### Calculated values of volume per atom and density across crystals that contain platinum

We compute the volume per atom and density of 19 crystals that contain platinum with SevenNet-0, using SevenNet 0.13.0, and collect the results in the table below. Unlike the other columns, the mean atomic mass is not a calculated result. It follows from the formula alone.

```
crystal      structure  volume per atom (Å³)  density (g/cm³)  mean atomic mass (u)
CoPtO2            R-3m                10.568             11.2                    72
MnNi6Pt          Fm-3m                11.645             10.7                    75
Co3Ni3Pt2           Pm                12.373             12.5                    93
CoNi2PtSi4          Pm                12.840              7.8                    60
Ni2PtRuSi4          Pm                13.399              8.1                    66
Ga4NiCu4Pt        P4mm                13.645              9.6                    79
Fe2PdPt           Cmcm                13.811             12.4                   103
CrPt3       Cu3Au type                15.060             17.6                   159
Al2CuPt           P3m1                15.065              8.6                    78
MnGaPt2        Heusler                15.095             14.2                   129
NbV2Pt            Ama2                15.210             10.6                    97
ZrPtPb3O7         I4mm                15.211              9.3                    85
NiPtGe2         Pmn2_1                15.329             10.8                   100
PdPt              R-3m                15.616             16.0                   151
Pt8Si7Ge            Cm                15.674             12.1                   114
TiPt         CsCl type                16.116             12.5                   121
Al3Pt2           P-3m1                16.306              9.6                    94
MnAgPtPb        P4/nmm                18.930             12.4                   141
EuPdPtAs2       P4/nmm                20.038             10.0                   121
```

The table spans volume per atom values between 10.568 Å³, for CoPtO2, and 20.038 Å³, for EuPdPtAs2. The volume per atom and the mean atomic mass follow a common trend: where the volume per atom is larger, the mean atomic mass is usually higher too. Al3Pt2 and CrPt3 illustrate a departure: the volume per atom is 16.306 Å³ for Al3Pt2 and 15.060 Å³ for CrPt3, but the mean atomic mass of Al3Pt2 (94 u) is lower than that of CrPt3 (159 u). ZrPtPb3O7 and Fe2PdPt form another exception. ZrPtPb3O7 has the larger volume per atom (15.211 Å³ versus 13.811 Å³), yet its mean atomic mass is lower (85 u versus 103 u). Averaged over the 3 crystals that contain cobalt, the volume per atom is 11.927 Å³. The other crystals give a mean of 15.384 Å³. CrPt3 and NiPtGe2 have nearly the same volume per atom (15.060 Å³ and 15.329 Å³) but clearly different mean atomic mass (159 u and 100 u).